# Table of Poisson's ratio, formation energy, elastic constant C44 and Young's modulus for crystals that contain cadmium

Calculations with PET-OMat-S+D3(BJ), performed in UPET 0.3.1, provide the Poisson's ratio, formation energy, elastic constant C44 and Young's modulus of the 20 crystals that contain cadmium shown below.

```
crystal      structure  Poisson's ratio  formation energy (eV/atom)  C44 (GPa)  Young's modulus (GPa)
CdAs2           I4_122            0.313                      0.0093       31.0                  45.87
Ga2CdGeAs4       I-42m            0.288                     -0.1427       39.0                  77.22
Ga2CdSnAs4       I-42m            0.315                     -0.1544       33.5                  65.96
MgCdSn2As4         I-4            0.321                     -0.1553       29.1                  54.69
MgCdSn2P4          I-4            0.297                     -0.1895       40.6                  74.18
ZnCdHgTe3         P3m1            0.346                     -0.2552       12.1                  38.00
Cd2AsI            P3m1            0.357                     -0.2677        3.8                  23.67
Cd3HgTe3S          R3m            0.341                     -0.3349       11.1                  34.42
Cd6Te5Se          P31m            0.363                     -0.3815       10.2                  33.40
ZnCd2Te2Se        P3m1            0.348                     -0.4227       12.1                  40.67
Zn2CdTe2Se       I-4m2            0.307                     -0.4327       31.2                  56.69
CdHgS2            P3m1            0.377                     -0.4373       13.5                  42.10
MgZnCd2Te4        P3m1            0.355                     -0.4608       10.6                  35.13
Zn3CdTe2SeS       P3m1            0.351                     -0.4656       13.5                  45.17
Cd2TeS           I-42d            0.373                     -0.5039       20.3                  35.65
Cd5TeSe4         I-4m2            0.369                     -0.5052       19.6                  37.60
Cd6SeS5          P-62m            0.400                     -0.5594        7.8                  43.76
Cd4TeS3          P-4m2            0.382                     -0.5796       16.8                  37.83
MgZn2Cd3S6        P3m1            0.354                     -0.8590       16.9                  54.72
Zn3CdCl8          R-3m            0.302                     -1.3310        4.9                  28.89
```

- As a rule, though with some exceptions, the Young's modulus is higher for crystals whose elastic constant C44 is higher.
- Compared with Cd6SeS5, Cd2TeS has a higher elastic constant C44 (20.3 GPa versus 7.8 GPa) but a lower Young's modulus (35.65 GPa versus 43.76 GPa), contrary to the general pattern.
- Among these crystals, MgCdSn2P4 shows the highest elastic constant C44 (40.6 GPa), while Cd2AsI shows the lowest (3.8 GPa).
- A mean elastic constant C44 of 34.4 GPa is found for the 3 crystals that contain tin, against 16.1 GPa for all others in the table.